**The density and mean nearest-neighbour distance of crystals of space group I4/mmm**

The calculations cover 10 crystals of space group I4/mmm. They were run with N12 in VASP. The table collects the resulting density and mean nearest-neighbour distance. Note the difference in origin: the mean atomic mass is set by the formula, while the other values are calculated.

| crystal | density (g/cm³) | mean atomic mass (u) | mean nearest-neighbour distance (Å) |
|---|---|---|---|
| As2SeO2 | 6.3 | 52.2 | 2.2669 |
| Sb2SeO2 | 7.2 | 70.9 | 2.4143 |
| HfCo2Si2 | 9.0 | 70.5 | 2.3449 |
| InNi2Cu | 9.5 | 73.9 | 2.5884 |
| Bi2SeO2 | 9.6 | 105.8 | 2.5020 |
| Cu3Pd | 9.9 | 74.3 | 2.5927 |
| HfCo2Ge2 | 10.6 | 88.3 | 2.3960 |
| Ni8W | 11.1 | 72.6 | 2.4757 |
| TiPd7 | 11.2 | 99.1 | 2.7181 |
| W2Mo3 | 14.0 | 131.1 | 2.7240 |

Of all crystals in the table, W2Mo3 has the highest density, at 14.0 g/cm³. The lowest density belongs to As2SeO2, at 6.3 g/cm³. The mean atomic mass and the density tend to go together. A higher mean atomic mass mostly comes with a higher density. Compare Bi2SeO2 with Ni8W. The mean atomic mass of Bi2SeO2 is higher, 105.8 u against 72.6 u. But the density of Bi2SeO2 is lower, 9.6 g/cm³ against 11.1 g/cm³. Density is mean atomic mass divided by volume per atom. Bi2SeO2 has the heavier atoms. But its volume per atom is 18.3 Å³, compared with 10.9 Å³ for Ni8W. That larger volume makes Bi2SeO2 the less dense crystal. Among the crystals that contain selenium, 3 in all, the mean density is 7.7 g/cm³. Among the remaining ones it is 10.8 g/cm³.